# Computed minimum direct gap and effective electron mass of crystals that contain nitrogen

We calculated minimum direct gap and effective electron mass for 6 crystals that contain nitrogen. The method was TPSS and the program was Quantum ESPRESSO. The results are collected in the table below. These results rest on structures relaxed with r2SCAN, which is another method than the one used here. Unlike the other columns, the mean atomic mass was not computed. It is simply read off from the formula.

| crystal | structure | minimum direct gap (eV) | electron mass (mₑ) | mean atomic mass (u) |
|---|---|---|---|---|
| ZnSiN2 | Pna2_1 | 3.76 | 0.34 | 30.37 |
| AlBN2 | P-4m2 | 3.20 | 0.41 | 16.45 |
| MgCN2 | R-3m | 4.89 | 0.96 | 16.08 |
| B2PN | P3m1 | 1.22 | 0.41 | 16.65 |
| CaCN2 | R-3m | 4.60 | 0.62 | 20.03 |
| Al3P2N | P3m1 | 0.36 | 0.19 | 26.15 |

Of all the crystals here, MgCN2 has the largest minimum direct gap, with 4.89 eV. The smallest minimum direct gap is found for Al3P2N, with 0.36 eV. Sorting the rows by minimum direct gap reveals a pattern. Crystals whose minimum direct gap is larger tend to have an effective electron mass that is larger, though not in every case. ZnSiN2 and B2PN go against this tendency. ZnSiN2 has the larger minimum direct gap of the two (3.76 eV and 1.22 eV), but its effective electron mass of 0.34 mₑ is smaller than that of B2PN, which is 0.41 mₑ.